# Overview of band gap, ionisation energy and surface energy in films that contain antimony

Values of band gap, ionisation energy and surface energy were calculated for 8 films that contain antimony using HSE06 in the unnamed plane-wave code and are tabulated here.

| crystal | crystal structure | film | band gap (eV) | ionisation energy (eV) | surface energy (J/m²) |
|---|---|---|---|---|---|
| Al2Ga3SbP4(11-20) | R3m | 3.9 Å | 2.5 | 6.0 | 0.6 |
| Mg2SbN3(100) | Cmc2_1 | 5.1 Å | 2.4 | 5.3 | 1.4 |
| RbGaSbH(11-20) | P3m1 | 6.5 Å | 1.7 | 4.1 | 0.4 |
| GaCdSbSe(11-20) | R3m | 19.4 Å | 1.3 | 5.3 | 0.4 |
| GaAlSb2(110) | I-42d | 8.7 Å | 1.2 | 5.1 | 0.6 |
| AgSbS(100) | Pnma | 18.5 Å | 0.9 | 5.1 | 0.2 |
| Sr2MgSb2(100) | Cmc2_1 | 7.1 Å | 0.8 | 4.0 | 0.8 |
| AuSbTe(110) | C2/c | 12.6 Å | 0.7 | 5.0 | 0.2 |

In general, a higher ionisation energy goes with a larger band gap in this table. AgSbS(100) is an exception to this: its ionisation energy is higher than that of RbGaSbH(11-20) (5.1 eV against 4.1 eV), yet its band gap is smaller (0.9 eV against 1.7 eV). Al2Ga3SbP4(11-20) shows the largest band gap in the table (2.5 eV). The smallest band gap belongs to AuSbTe(110) (0.7 eV).